### Band gaps of crystals that contain mercury from calculation

We calculated the band gaps of 8 crystals that contain mercury using PBE+D3(BJ) as implemented in Quantum ESPRESSO 7.5, and the results are collected in the following table. Structural relaxation preceded these calculations and was done with PBEsol. The mean atomic mass given in the table follows from the composition alone and does not depend on the calculations.

| crystal | structure | mean atomic mass (u) | band gap (eV) |
|---|---|---|---|
| HgTe | P3_121 | 164.09 | 0.3 |
| MgHgSe2 | P3m1 | 95.71 | 0.3 |
| Ba2CdHgO4 | P4/mmm | 81.46 | 0.0 |
| Ba2ZnHgO4 | P4/mmm | 75.58 | 0.0 |
| Mg5Cd2Hg3TeSeS8 | Pm | 70.56 | 0.4 |
| Mg2HgSeS2 | P3m1 | 65.38 | 1.0 |
| K2HgO2 | I4/mmm | 62.16 | 2.2 |
| Be2CdHgS4 | P3m1 | 57.41 | 0.9 |

In general, a larger band gap goes along with a lower mean atomic mass in this set. For HgTe and Ba2CdHgO4 the tendency does not hold. With 0.3 eV, the band gap of HgTe is larger than the 0.0 eV of Ba2CdHgO4, yet its mean atomic mass, 164.09 u, is higher than 81.46 u. Compared with measured values, the band gaps from PBE+D3(BJ) are usually smaller.